Mean nearest-neighbour distance, formation energy and density for crystals of space group P-3m1

I calculated the mean nearest-neighbour distance, formation energy and density of 15 crystals of space group P-3m1 with r2SCAN, using VASP 6.6.1, and put the results in the table below. The mean atomic mass column comes straight from the chemical formula, not from the calculations.

| crystal | mean nearest-neighbour distance (Å) | formation energy (eV/atom) | density (g/cm³) | mean atomic mass (u) |
|---|---|---|---|---|
| ScTlCu2O4 | 1.9183 | -1.6312 | 6.54 | 55.1 |
| BaGa2Au3 | 2.8027 | -0.5104 | 10.71 | 144.6 |
| AlGaAg2O4 | 1.9947 | -1.8328 | 6.79 | 47.1 |
| Ba2NaLiPd2H6 | 2.0396 | -0.5096 | 4.68 | 43.6 |
| Zr8Mo4CN3 | 2.4492 | -0.6339 | 7.53 | 73.0 |
| In3Cu2 | 2.7168 | 0.0121 | 8.14 | 94.3 |
| Ba2MnCoO6 | 2.0759 | -2.3327 | 6.01 | 48.5 |
| Hf3Nb2SiN6 | 2.1411 | -1.2750 | 10.73 | 69.5 |
| NaLiMg2Pd2H6 | 1.8465 | -0.2126 | 3.60 | 24.8 |
| La3Zn2Tl | 3.2697 | -0.3891 | 7.35 | 125.3 |
| SrHg2As2 | 2.8059 | -0.5146 | 8.04 | 127.7 |
| SrZn2As2 | 2.6600 | -0.8174 | 5.45 | 73.6 |
| ScAlBN3 | 1.7493 | -0.7583 | 3.34 | 20.8 |
| AuPd5Sn6 | 2.7497 | -0.4360 | 9.69 | 120.1 |
| Hf3Nb2MoN6 | 2.2109 | -1.4580 | 11.29 | 75.1 |

The mean nearest-neighbour distance ranges from 1.7493 Å for ScAlBN3 up to 3.2697 Å for La3Zn2Tl. As a rough trend, the entries with a larger mean nearest-neighbour distance also have a higher mean atomic mass. One case that doesn't fit is Ba2NaLiPd2H6 compared with ScTlCu2O4. The mean nearest-neighbour distance of Ba2NaLiPd2H6 is 2.0396 Å and that of ScTlCu2O4 is 1.9183 Å, but the mean atomic mass of Ba2NaLiPd2H6 (43.6 u) is lower than the 55.1 u of ScTlCu2O4. Likewise, La3Zn2Tl has a larger mean nearest-neighbour distance than BaGa2Au3 (3.2697 Å compared with 2.8027 Å), and still its mean atomic mass is lower, at 125.3 u compared with 144.6 u.